## Table of minimum direct gap, volume per atom, estimated Vickers hardness and elastic constant C13, crystals of two elements

Calculations with PBE in VASP 6.6.1 were carried out for 12 crystals of two elements. The table gives the resulting minimum direct gap, volume per atom, estimated Vickers hardness and elastic constant C13.

```
crystal  structure  minimum direct gap (eV)  volume per atom (Å³)  estimated Vickers hardness (GPa)  C13 (GPa)
Si7Sn        P-4m2                      0.4                22.098                               8.2         52
Si7C         I-42m                      0.4                17.378                              11.4         71
InP           R-3m                      0.4                26.678                               4.5         22
SnC3         P-4m2                      0.6                10.406                              19.0        115
Si7Sn        I-42m                      0.6                22.025                               8.3         52
Si3Ge        P-4m2                      0.7                21.148                               9.0         52
Si7Ge        P-4m2                      0.7                20.793                               9.2         54
Si7Ge        I-42m                      0.7                20.786                               9.2         54
GaP           R-3m                      1.1                20.995                               7.6         25
GaN       wurtzite                      1.7                11.765                              15.8         78
SiC3         P-4m2                      1.8                 8.076                              39.3        132
SiC2          P3m1                      2.9                 8.997                              30.0         67
```

- In most cases, a crystal with a higher estimated Vickers hardness also has a higher elastic constant C13.
- The tendency does not hold for SiC2 and GaN. Although the estimated Vickers hardness of SiC2 is higher (30.0 GPa, compared with 15.8 GPa), its elastic constant C13 of 67 GPa is lower than the 78 GPa of GaN.
- The elastic constant C13 ranges from 22 GPa for InP to 132 GPa for SiC3.